### Calculated volume per atom and density of crystals of space group R3m

Calculations with AM05 in VASP give the volume per atom and density for the 7 crystals of space group R3m in the table below. The mean atomic mass column is read off the formula of each crystal and was not calculated.

\begin{tabular}{lrrr}
\hline
crystal & volume per atom (Å³) & density (g/cm³) & mean atomic mass (u) \\
\hline
CaMgPI & 26.379 & 3.498 & 55.6 \\
GeS & 19.467 & 4.465 & 52.3 \\
LiGaTe2 & 29.759 & 4.629 & 83.0 \\
Ga3In2As5 & 25.031 & 5.396 & 81.3 \\
MgCd4O5 & 15.522 & 5.926 & 55.4 \\
HfSi2N4 & 10.024 & 6.879 & 41.5 \\
TaNbMoC2 & 12.169 & 10.748 & 78.8 \\
\hline
\end{tabular}

Of all the crystals in the table, LiGaTe2 has the largest volume per atom, 29.759 Å³, and HfSi2N4 the smallest, 10.024 Å³. As a rule of thumb, a higher density goes with a smaller volume per atom in this table, with some exceptions. LiGaTe2 and CaMgPI go against the tendency. Although the density of LiGaTe2 is higher (4.629 g/cm³ versus 3.498 g/cm³), its volume per atom is larger than that of CaMgPI (29.759 Å³ versus 26.379 Å³). Density is mean atomic mass over volume per atom. In LiGaTe2 the atoms occupy more room than in CaMgPI, but they are heavier on average, 83.0 u versus 55.6 u, and that is what makes LiGaTe2 the denser crystal.